Below you will find 11 crystals of space group R3m that contain phosphorus, together with their minimum direct gaps. These numbers were calculated using the unnamed plane-wave code and HSE06. A separate method, PBEsol, was used to relax the crystal structures before these calculations were run. The mean atomic mass is fixed by the formula alone, so it does not depend on the calculations.

<table>
<tr><th>crystal</th><th>mean atomic mass (u)</th><th>minimum direct gap (eV)</th></tr>
<tr><td>Al6GaP7</td><td>32.03</td><td>3.119</td></tr>
<tr><td>Al2AsP</td><td>39.96</td><td>2.979</td></tr>
<tr><td>GaAlP2</td><td>39.66</td><td>2.779</td></tr>
<tr><td>Al2Ga3P5</td><td>41.80</td><td>2.757</td></tr>
<tr><td>Ga2AsP</td><td>61.34</td><td>1.885</td></tr>
<tr><td>Al4SbAsP2</td><td>45.82</td><td>1.410</td></tr>
<tr><td>GaIn4P5</td><td>68.39</td><td>1.345</td></tr>
<tr><td>AlGaSbP</td><td>62.36</td><td>1.093</td></tr>
<tr><td>InBPN</td><td>42.65</td><td>0.886</td></tr>
<tr><td>In2AsP</td><td>83.88</td><td>0.820</td></tr>
<tr><td>Ga4SbAsP2</td><td>67.19</td><td>0.419</td></tr>
</table>

As a rule, crystals with a higher mean atomic mass have a smaller minimum direct gap, though there are exceptions. Compare Ga2AsP with InBPN. Although Ga2AsP has the higher mean atomic mass of the two (61.34 u and 42.65 u), its minimum direct gap of 1.885 eV is larger than the 0.886 eV of InBPN. The minimum direct gap ranges from 0.419 eV for Ga4SbAsP2 up to 3.119 eV for Al6GaP7. Only one element differs along the series Al2AsP 2.979 eV, Ga2AsP 1.885 eV, In2AsP 0.820 eV, each time taking the next element down the same group, and each step brings a fall in the minimum direct gap. Among the crystals in the table, 6 contain aluminium. Their mean minimum direct gap is 2.356 eV, whereas the mean for the others is 1.071 eV.

Bear in mind that these calculations cannot show whether every one of these crystals can be made. Some of them exist only on paper.